The gap between filled and empty levels, outward shift of the neighbours and maximum atomic spin moment of hydrogen vacancies

The gap between filled and empty levels, outward shift of the neighbours and maximum atomic spin moment of 11 hydrogen vacancies were calculated with PBEsol by means of the unnamed code. The values are reported in the table below.

| crystal | crystal structure | defect | gap between filled and empty levels (eV) | mean outward shift of neighbours (Å) | max. spin moment of an atom (μB) |
|---|---|---|---|---|---|
| PH4F | P6_3mc | H vacancy (next to 1 P), cell of 35 atoms | 1.7 | -0.07 | 0.100 |
| MgH2 | rutile | H vacancy, cell of 47 atoms | 0.5 | 0.00 | 0.016 |
| CdHClO | P6_3mc | H vacancy, cell of 31 atoms | 0.1 | 0.09 | 0.735 |
| LiH2N | I-4 | H vacancy (site 1 of 2), cell of 63 atoms | 0.6 | 0.03 | 0.210 |
| ZnH2O2 | – | H vacancy, sheet, cell of 34 atoms | 0.0 | 0.11 | 0.349 |
| Rb3KH2F2 | I4/mmm | H vacancy, cell of 31 atoms | 0.6 | 0.06 | 0.018 |
| Ca2AsH | P4/mmm | H vacancy, cell of 31 atoms | 0.0 | 0.04 | 0.030 |
| CsRb3H4 | Pm-3m | H vacancy (next to 2 Cs and 4 Rb), cell of 31 atoms | 0.0 | 0.12 | 0.018 |
| LiH3C3N3ClO3 | R3m | H vacancy, cell of 27 atoms | 0.7 | -0.37 | 0.428 |
| HC2N3 | Cmc2_1 | H vacancy, cell of 47 atoms | 0.4 | 0.07 | 0.389 |
| LiH | rock salt | H vacancy, cell of 53 atoms | 0.5 | 0.05 | 0.015 |

A tendency is seen for the outward shift of the neighbours to decrease as the gap between filled and empty levels increases: crystals with a larger gap between filled and empty levels mostly show a smaller outward shift of the neighbours. An exception is provided by the H vacancy in HC2N3 and the H vacancy in Ca2AsH. The gap between filled and empty levels is larger for the H vacancy in HC2N3, at 0.4 eV compared with 0.0 eV, yet the outward shift of the neighbours of the H vacancy in HC2N3 is larger, at 0.07 Å compared with 0.04 Å. A further exception is provided by the H vacancy in Rb3KH2F2 and the H vacancy in MgH2. The larger gap between filled and empty levels is found for the H vacancy in Rb3KH2F2 (0.6 eV against 0.5 eV), yet its outward shift of the neighbours of 0.06 Å is larger than the 0.00 Å obtained for the H vacancy in MgH2.